Below are 11 point defects in crystals that contain arsenic. For each, the table gives outward shift of the neighbours, defect formation energy and maximum shift of a host atom as calculated with PBE in VASP.

<table>
<tr><th>crystal</th><th>crystal structure</th><th>defect</th><th>mean outward shift of neighbours (Å)</th><th>defect formation energy (eV)</th><th>max. shift of a host atom (Å)</th></tr>
<tr><td>GaIn4AsP4</td><td>R3m</td><td>As-on-P antisite (site 3 of 4), cell of 30 atoms</td><td>0.07</td><td>-0.092</td><td>0.071</td></tr>
<tr><td>Al5AsP4</td><td>R3m</td><td>Al vacancy (site 3 of 5), cell of 29 atoms</td><td>-0.09</td><td>4.795</td><td>0.284</td></tr>
<tr><td>Al4Ga3As7</td><td>R3m</td><td>As vacancy (site 7 of 7), cell of 41 atoms</td><td>-0.28</td><td>3.832</td><td>0.404</td></tr>
<tr><td>Al2AsP</td><td>P-4m2</td><td>Al-on-As antisite, cell of 32 atoms</td><td>0.09</td><td>3.781</td><td>0.170</td></tr>
<tr><td>In8As7P</td><td>R3</td><td>P-on-As antisite (site 2 of 3), cell of 32 atoms</td><td>-0.07</td><td>0.063</td><td>0.088</td></tr>
<tr><td>Al5Ga2As5P2</td><td>R3m</td><td>As-on-P antisite (site 1 of 2), cell of 42 atoms</td><td>0.07</td><td>0.226</td><td>0.067</td></tr>
<tr><td>Al3SbAsP</td><td>P3m1</td><td>As-on-P antisite, cell of 24 atoms</td><td>0.06</td><td>0.137</td><td>0.068</td></tr>
<tr><td>Al7GaAs4P4</td><td>Pmm2</td><td>P vacancy (next to 3 Al and 1 Ga), cell of 31 atoms</td><td>-0.18</td><td>4.029</td><td>0.291</td></tr>
<tr><td>Al3AsP2</td><td>P3m1</td><td>P-on-Al antisite (next to 4 P), cell of 24 atoms</td><td>0.00</td><td>2.793</td><td>0.083</td></tr>
<tr><td>GaInAsP</td><td>I2_12_12_1</td><td>P-on-Ga antisite, cell of 32 atoms</td><td>-0.02</td><td>2.191</td><td>0.070</td></tr>
<tr><td>Al2In3Sb2As3</td><td>R3m</td><td>Al vacancy (next to 3 As and 1 Sb), cell of 29 atoms</td><td>-0.02</td><td>3.027</td><td>0.398</td></tr>
</table>

The highest defect formation energy is that of the Al vacancy in Al5AsP4, at 4.795 eV. The lowest defect formation energy is that of the As-on-P antisite in GaIn4AsP4, at -0.092 eV. There is a tendency here. Crystals with a larger maximum shift of a host atom usually have a higher defect formation energy. An example that breaks the trend is the As-on-P antisite in GaIn4AsP4, whose maximum shift of a host atom of 0.071 Å is larger than the 0.067 Å of the As-on-P antisite in Al5Ga2As5P2, but whose defect formation energy of -0.092 eV is lower than the 0.226 eV of the As-on-P antisite in Al5Ga2As5P2. Similar maximum shift of a host atom does not mean similar defect formation energy here. The As-on-P antisite in GaIn4AsP4 and the P-on-Ga antisite in GaInAsP have 0.071 Å and 0.070 Å, but -0.092 eV and 2.191 eV. Mean defect formation energy: 2.828 eV for the 8 crystals that contain aluminium, 0.721 eV for the rest. All defects are neutral. Energies refer to exchange of atoms with the pure elements.